This screening covered 8 films that contain hafnium. Their ionisation energy, electron affinity and mean nearest-neighbour distance were computed with r2SCAN in the unnamed plane-wave code and are collected in the table.

```
crystal          crystal structure                     film  ionisation energy (eV)  electron affinity (eV)  mean nearest-neighbour distance (Å)
Hf2Ti2SeO7(100)                  –  12 Å, Se at the surface                   6.213                     4.7                                 1.96
HfCu2Se3(110)                 C2/m                    3.7 Å                   5.607                     4.3                                 2.36
HfTiO4(001)                   P2/c                   10.2 Å                   7.076                     3.9                                 1.89
HfGeO4(001)                 I4_1/a                   10.6 Å                   7.875                     3.4                                 1.83
HfO2(001)                   P2_1/c                   13.1 Å                   7.361                     3.1                                 2.02
Sr2HfSnO6(100)                I4/m                   11.5 Å                   6.304                     3.0                                 2.12
KLaHf2O6(100)                I-42m                    8.5 Å                   6.108                     2.0                                 2.12
SrHfO3(100)                   Pnma                   11.6 Å                   6.052                     1.8                                 2.11
```

On the whole, the larger the mean nearest-neighbour distance, the lower the ionisation energy. The rule does not hold for every pair. Although Sr2HfSnO6(100) has the larger mean nearest-neighbour distance (2.12 Å, compared with 2.11 Å for SrHfO3(100)), its ionisation energy of 6.304 eV is higher than the 6.052 eV of SrHfO3(100). The mean nearest-neighbour distance ranges from 1.83 Å for HfGeO4(001) to 2.36 Å for HfCu2Se3(110).